A table of effective electron mass and mean nearest-neighbour distance for crystals of space group Cm

We calculated the effective electron mass and mean nearest-neighbour distance of 13 crystals of space group Cm with r2SCAN, using VASP, and collected the results in the table.

```
crystal,electron mass (mₑ),mean nearest-neighbour distance (Å)
ScB3N4,1.12,1.5505
MgGeO3,0.30,1.8260
ScAl2Ga3N6,0.27,1.9270
AlGaIn2P4,0.15,2.4106
Ag10SbPS8,0.32,2.4219
Ga4In2As3P3,0.08,2.4242
MnCdS2,0.24,2.4440
AlGaIn4Sb2P4,0.08,2.4782
Mg4TeSeS2,0.27,2.5116
MgCd4HgSeS5,0.15,2.5234
MgZnCd2Se4,0.14,2.5350
Al3GaIn2Sb5As,0.06,2.6300
MgCd4HgSe6,0.10,2.6309
```

Compare the mean nearest-neighbour distance and effective electron mass columns: a larger mean nearest-neighbour distance tends to go with a smaller effective electron mass. Not every pair follows this. For MgCd4HgSeS5 and Ga4In2As3P3 the mean nearest-neighbour distance is 2.5234 Å and 2.4242 Å, and the effective electron mass is 0.15 mₑ and 0.08 mₑ, so MgCd4HgSeS5 has the larger mean nearest-neighbour distance but the larger effective electron mass. Mg4TeSeS2 and AlGaIn2P4 also break the trend. Of the two, Mg4TeSeS2 has the larger mean nearest-neighbour distance, 2.5116 Å compared with 2.4106 Å, yet its effective electron mass, 0.27 mₑ, is larger than that of AlGaIn2P4, 0.15 mₑ. The mean nearest-neighbour distance ranges from 1.5505 Å for ScB3N4 up to 2.6309 Å for MgCd4HgSe6.